## Calculated maximum atomic spin moment and substitution energy of rhodium-doped crystals

Using the unnamed code at the PBEsol level, we obtained the maximum atomic spin moment and substitution energy of 16 rhodium-doped crystals, as listed below.

| crystal | crystal structure | defect | max. spin moment of an atom (μB) | substitution energy (eV) |
|---|---|---|---|---|
| ZrO2 | P2_1/c | Rh-doped, cell of 24 atoms | 0.50 | 9.631 |
| LiNbO3 | R3c | Rh-doped, cell of 40 atoms | 0.86 | 8.439 |
| TiO2 | I4_1/amd | Rh-doped, cell of 30 atoms | 0.52 | 8.322 |
| MoO3 | P2_1/c | Rh-doped, cell of 32 atoms | 0.95 | 7.554 |
| Si3N4 | P6_3/m | Rh-doped, cell of 42 atoms | 0.39 | 7.201 |
| MgO | rock salt | Rh-doped, cell of 54 atoms | 0.68 | 5.952 |
| GaN | wurtzite | Rh-doped, cell of 36 atoms | 0.96 | 4.945 |
| VO2 | P4_2/mnm | Rh-doped, cell of 24 atoms | 0.78 | 4.284 |
| LiLa2FeO6 | R-3 | Rh-doped, cell of 40 atoms | 2.20 | 2.438 |
| NiO | R-3m | Rh-doped, cell of 28 atoms | 1.31 | 1.832 |
| La2MgCoO6 | R-3 | Rh-doped, cell of 40 atoms | 0.68 | 0.750 |
| FeNi3 | Cu3Au type | Rh-doped, cell of 32 atoms | 2.91 | 0.655 |
| TaCo4Ir | F-43m | Rh-doped, cell of 24 atoms | 1.31 | 0.451 |
| CoNi4Ru3 | P2/m | Rh-doped, cell of 32 atoms | 1.75 | 0.120 |
| FeCo2Si | Heusler | Rh-doped, cell of 32 atoms | 2.73 | 0.100 |
| MnCo2Sn | Heusler | Rh-doped, cell of 32 atoms | 3.18 | -0.417 |

Of all entries, Rh-doped ZrO2 has the highest substitution energy (9.631 eV) and Rh-doped MnCo2Sn the lowest (-0.417 eV). Crystals with a higher substitution energy tend to have a smaller maximum atomic spin moment.

For Rh-doped GaN and Rh-doped La2MgCoO6, the trend does not hold: the substitution energy is 4.945 eV for Rh-doped GaN and 0.750 eV for Rh-doped La2MgCoO6, whereas the maximum atomic spin moment is 0.96 μB and 0.68 μB, respectively, so the maximum atomic spin moment of Rh-doped GaN is larger. Of the crystals in the table, 5 contain cobalt. Their mean substitution energy is 0.201 eV, whereas that of the others is 5.568 eV. For the neutral defects studied, energies are given relative to the pure elements, with which atoms are exchanged.